**Elastic constant C44, Young's modulus and elastic constant C12 of crystals of two elements**

In this example, 9 crystals of two elements are compared. Their elastic constant C44, Young's modulus and elastic constant C12 were calculated with revPBE+D3(BJ), using Quantum ESPRESSO.

```
crystal             C44 (GPa)  Young's modulus (GPa)  C12 (GPa)
Li3Cd (Fm-3m)            24.3                  29.19       26.0
MgTe (zinc blende)       15.8                  29.45       35.2
HgSe (zinc blende)       17.6                  29.67       45.7
HgTe (zinc blende)       16.9                  29.77       37.4
Li3Au (Fm-3m)            35.3                  37.24       45.6
ZnTe (zinc blende)       30.6                  58.25       42.1
SrO (rock salt)          52.9                 142.69       43.1
CaO (rock salt)          74.2                 192.48       52.0
MgO (rock salt)         146.8                 314.58       82.1
```

The Young's modulus ranges from 29.19 GPa for Li3Cd to 314.58 GPa for MgO. It can be seen that Young's modulus and elastic constant C44 mostly rise together: the crystals with a higher Young's modulus usually have a higher elastic constant C44. An exception to this tendency is formed by HgTe and Li3Cd. The Young's modulus of HgTe is higher (29.77 GPa against 29.19 GPa), yet its elastic constant C44 (16.9 GPa) is lower than that of Li3Cd (24.3 GPa). A single element is replaced by the next one down its group in the series MgO 314.58 GPa, CaO 192.48 GPa, SrO 142.69 GPa. At each step, the Young's modulus falls. A mean Young's modulus of 216.58 GPa is found for the 3 crystals that contain oxygen, and one of 35.59 GPa for all the others.